**Crystals of space group P4/mmm: calculated maximum atomic spin moments**

I ran PBEsol calculations in SIESTA 5.4.2 for 14 crystals of space group P4/mmm, and the table gives the maximum atomic spin moments that came out of them. Before these calculations, I relaxed the crystal structures with PBE. The mean atomic mass is given by the formula and does not depend on the calculations.

| crystal | mean atomic mass (u) | max. spin moment of an atom (μB) |
|---|---|---|
| CaCoCO2 | 29 | 0.662 |
| MnCuO2 | 38 | 4.162 |
| SrCoCO2 | 38 | 0.787 |
| Sr2ZrMnO6 | 42 | 2.817 |
| LaYFe2O6 | 44 | 2.571 |
| La3TiAl2O9 | 44 | 0.489 |
| BaCoCO2 | 48 | 0.826 |
| Fe3Co2Ni | 57 | 2.778 |
| GaFe2Co3 | 60 | 2.846 |
| CoCu6Ag | 69 | 1.337 |
| TaCo6Mo | 79 | 0.012 |
| MnNi9Pt2 | 81 | 3.383 |
| MnPt | 125 | 3.545 |
| Ta4Co2WMo | 140 | 0.954 |

- The largest maximum atomic spin moment in the table belongs to MnCuO2, at 4.162 μB, and the smallest to TaCo6Mo, at 0.012 μB.
- As far as this table goes, the mean atomic mass does not follow the maximum atomic spin moment in any recognisable way.
- The mean maximum atomic spin moment is 3.477 μB for the 4 crystals that contain manganese and 1.326 μB for all other crystals here.

Keep in mind that some of these crystals exist only on paper, and that these calculations do not show whether all of them can be made.